For 8 films with (001) faces, the density of states near the Fermi level and work function were calculated with optB88-vdW using SIESTA and are given below. The crystal structures were relaxed beforehand with PBE.

```
crystal	crystal structure	film	DOS within 0.2 eV of the Fermi level (states/eV per atom)	work function (eV)
W5Mo2(001)	C2/m	5.3 Å	1.13	3.5
MnCrAlSb(001)	P2_1	5.0 Å	0.88	4.2
MoSiGe(001)	Cmcm	4.6 Å	0.77	4.4
Cd2Ni3Sn2(001)	C2/m	4.9 Å	0.74	4.3
CoNiSiGe(001)	P2_1/m	17.8 Å	0.56	4.5
ReTe2(001)	Pa-3	9.8 Å	0.54	4.7
GaAu(001)	Pnma	9.7 Å	0.38	4.3
HfN(001)	rock salt	6.8 Å	0.30	2.2
```

No consistent trend connects the density of states near the Fermi level with the work function here. The work function spans from 2.2 eV for HfN(001) to 4.7 eV for ReTe2(001).